## Crystals that contain lanthanum: band gap and mean nearest-neighbour distance

Calculations with PBE in VASP supply the band gap and mean nearest-neighbour distance of 8 crystals that contain lanthanum, and these values make up the table below.

| crystal | band gap (eV) | mean nearest-neighbour distance (Å) |
|---|---|---|
| LaYTaNbO8 (P2) | 3.5 | 1.999 |
| BaLiLaHf3O9 (P3m1) | 3.4 | 2.129 |
| Ba2LaNbO6 (Amm2) | 2.6 | 2.159 |
| La2SO2 (P-3m1) | 3.1 | 2.549 |
| LaCu5 (P6/mmm) | 0.0 | 2.627 |
| La2AlPtSi2 (Imm2) | 0.0 | 2.709 |
| CsLaTeSe (Pmm2) | 1.8 | 3.117 |
| LaIn2Sn (P4/mmm) | 0.0 | 3.346 |

A general tendency may be observed here: the larger the band gap, the smaller, as a rule, the mean nearest-neighbour distance. The tendency does not hold in every case. Compare CsLaTeSe and LaCu5: the former has the larger band gap (1.8 eV against 0.0 eV), but its mean nearest-neighbour distance is larger (3.117 Å against 2.627 Å). The mean band gap is 3.1 eV among the 4 crystals that contain oxygen and 0.5 eV among the rest.